Crystals of two elements: computed maximum zone-centre phonon frequency without LO shift, minimum optical phonon frequency, density and volume per atom

The table summarizes the maximum zone-centre phonon frequency without LO shift, minimum optical phonon frequency, density and volume per atom computed for 15 crystals of two elements, using the MACE-MPA-0 method as implemented in MACE 0.3.16.

| crystal | structure | max. phonon at Γ, no LO shift (cm⁻¹) | min. optical phonon at Γ (cm⁻¹) | density (g/cm³) | volume per atom (Å³) |
|---|---|---|---|---|---|
| Si9C5 | R3m | 728.95 | 63 | 3.001 | 12.36 |
| Si5Ge3 | Cmm2 | 406.70 | 106 | 3.482 | 21.36 |
| BaI2 | Pnma | 104.81 | 19 | 4.887 | 44.30 |
| Fe2Ni5 | C2/m | 244.18 | 116 | 8.555 | 11.24 |
| VSi | Cmmm | 346.72 | 20 | 5.047 | 13.00 |
| NbPt3 | P6_3/mmc | 168.65 | 69 | 17.739 | 15.87 |
| YH2 | fluorite | 1108.37 | 890 | 4.242 | 11.86 |
| TiAu4 | I4/m | 177.33 | 58 | 15.934 | 17.42 |
| Al5Ru | Amm2 | 328.48 | 97 | 4.337 | 15.06 |
| Ag3Pd | I4/mmm | 162.51 | 108 | 10.359 | 17.23 |
| ScPd3 | Cu3Au type | 193.33 | 124 | 9.213 | 16.41 |
| Ga2Te5 | I4/m | 205.18 | 54 | 5.618 | 32.83 |
| Ga2Cu | P4/mmm | 198.18 | 72 | 7.121 | 15.78 |
| Al3Mo | I4/mmm | 325.08 | 182 | 5.046 | 14.55 |
| CaO2 | I4/mmm | 827.30 | 96 | 3.113 | 12.82 |

As a general tendency, crystals whose volume per atom is larger have a lower maximum zone-centre phonon frequency without LO shift. This tendency is not followed by Si5Ge3 and Ga2Cu. Although the volume per atom of Si5Ge3 is larger (21.36 Å³ against 15.78 Å³), its maximum zone-centre phonon frequency without LO shift of 406.70 cm⁻¹ is higher than the 198.18 cm⁻¹ of Ga2Cu. Another deviation is observed for Ga2Te5 relative to NbPt3. The volume per atom of Ga2Te5 is larger, at 32.83 Å³ compared with 15.87 Å³, whereas its maximum zone-centre phonon frequency without LO shift is higher, at 205.18 cm⁻¹ compared with 168.65 cm⁻¹.